Calculated values of lattice parameter a and band gap for 6 crystals of space group F-43m that contain oxygen are collected in the table. The calculations used SCAN in VASP. Only the formula is needed for the mean atomic mass, so this column is not a calculated result.

| crystal | a (Å) | mean atomic mass (u) | band gap (eV) |
|---|---|---|---|
| CaSO4 | 8.4692 | 23 | 5.66 |
| ZrSiO4 | 8.2270 | 31 | 5.38 |
| Mg4TiSiO8 | 8.2059 | 22 | 5.17 |
| HfSiO4 | 8.1517 | 45 | 5.33 |
| TiSiO4 | 7.8856 | 23 | 4.58 |
| BeWO4 | 7.8086 | 43 | 5.13 |

CaSO4 shows the largest band gap here (5.66 eV), TiSiO4 the smallest (4.58 eV). In most cases, the band gap is larger where the lattice parameter a is larger.

Mg4TiSiO8 runs against this: its lattice parameter a is larger than that of HfSiO4 (8.2059 Å against 8.1517 Å), yet its band gap, 5.17 eV, is smaller than the 5.33 eV of HfSiO4. Replacing one element by the next heavier member of its group, as in TiSiO4 4.58 eV, ZrSiO4 5.38 eV, HfSiO4 5.33 eV, does not move the band gap steadily one way.